Listed below are 11 crystals of two elements together with their band gaps. The values come from B3LYP calculations performed in VASP. All calculations start from structures relaxed with PBEsol. The mean atomic mass given in the table is derived from the composition alone.

\begin{tabular}{lrr}
\hline
crystal & band gap (eV) & mean atomic mass (u) \\
\hline
Mg3As2 (P-3m1) & 2.0 & 44.55 \\
TiO2 (P3\_121) & 5.2 & 26.62 \\
Ge3N4 (P6\_3/m) & 4.0 & 39.13 \\
Li3Sb (P6\_3/mmc) & 1.7 & 35.65 \\
GeO2 (P4\_2/mnm) & 3.7 & 34.88 \\
Ca3Sb2 (P-3m1) & 1.4 & 72.75 \\
Si3N4 (Fd-3m) & 5.3 & 20.04 \\
Si7Ge (R3m) & 1.8 & 33.65 \\
ZrO2 (P4\_2/nmc) & 6.0 & 41.07 \\
CsBr (CsCl type) & 6.2 & 106.41 \\
Sb2O5 (P2\_1/c) & 2.1 & 46.22 \\
\hline
\end{tabular}

Among the crystals listed, CsBr has the largest band gap, at 6.2 eV, while Ca3Sb2 has the smallest, at 1.4 eV. Within this table, knowing the band gap of a crystal gives little indication of its mean atomic mass.